### Films with (110) faces that contain platinum and their calculated maximum atomic spin moment and density of states near the Fermi level

For 11 films with (110) faces that contain platinum, the maximum atomic spin moment and density of states near the Fermi level given in the table were obtained from LDA calculations performed with FLEUR. Structural relaxation preceded these calculations and was done with PBEsol.

| crystal | crystal structure | film | max. spin moment of an atom (μB) | DOS within 0.2 eV of the Fermi level (states/eV per atom) |
|---|---|---|---|---|
| MnFePt2(110) | – | 8 Å, Mn at the surface | 3.810 | 0.993 |
| MnCoPt2(110) | – | 8 Å, Mn at the surface | 3.765 | 1.325 |
| FePt(110) | – | 8 Å, Fe at the surface | 2.971 | 1.209 |
| FeCoPt2(110) | – | 8 Å, Co at the surface | 2.838 | 1.241 |
| FePt2Ru(110) | – | 8 Å, Ru at the surface | 2.537 | 1.566 |
| CoPt(110) | – | 8 Å, Co at the surface | 1.889 | 1.537 |
| AlCo2Pt(110) | – | 8 Å, Pt at the surface | 1.230 | 1.300 |
| CoPt2Mo(110) | – | 8 Å, Mo at the surface | 0.801 | 1.073 |
| NiPt(110) | P4/mmm | 3.8 Å | 0.665 | 1.826 |
| Ni2CuPt(110) | – | 8 Å, Cu at the surface | 0.646 | 1.592 |
| Ni2AuPt(110) | – | 8 Å, Au at the surface | 0.623 | 1.579 |

Of all entries, MnFePt2(110) shows the largest maximum atomic spin moment, 3.810 μB, and Ni2AuPt(110) the smallest, 0.623 μB. The maximum atomic spin moment tends to decrease as the density of states near the Fermi level increases, so that crystals whose density of states near the Fermi level is higher mostly show a smaller maximum atomic spin moment.

For MnCoPt2(110) and CoPt2Mo(110) the tendency does not hold. With 1.325 states/eV per atom, the density of states near the Fermi level of MnCoPt2(110) is higher than the 1.073 states/eV per atom of CoPt2Mo(110), yet its maximum atomic spin moment, 3.765 μB, is larger than 0.801 μB. A mean maximum atomic spin moment of 0.645 μB is found for the 3 crystals that contain nickel, against 2.480 μB for the remaining crystals.